## Calculated volume per atom and density of crystals of space group Cmcm

This table gives the volume per atom and density of 12 crystals of space group Cmcm. All values were calculated with SevenNet-l3i5+D3(BJ) using SevenNet.

```
crystal,volume per atom (Å³),density (g/cm³)
CsSrCl3,33.92,3.20
AgBiTeCl2,27.84,6.15
Ca4BiAsO,24.31,4.49
BaScIO2,24.10,4.70
AgBiSCl2,23.55,5.92
LiBiSCl2,21.30,4.97
CuBiSCl2,21.05,5.92
Na3ZrF8,15.64,2.76
Na3TiF8,14.33,2.60
LiTaO3,14.19,5.52
MgTi2O5,11.46,3.62
MgGeO3,9.19,5.24
```

The density ranges from 2.60 g/cm³ for Na3TiF8 to 6.15 g/cm³ for AgBiTeCl2. Within this set, the density and the volume per atom vary without any evident connection. Throughout, the density follows from the mean atomic mass and the volume per atom: dividing the first (in u) by the second (in Å³) and multiplying by 1.6605 gives g/cm³.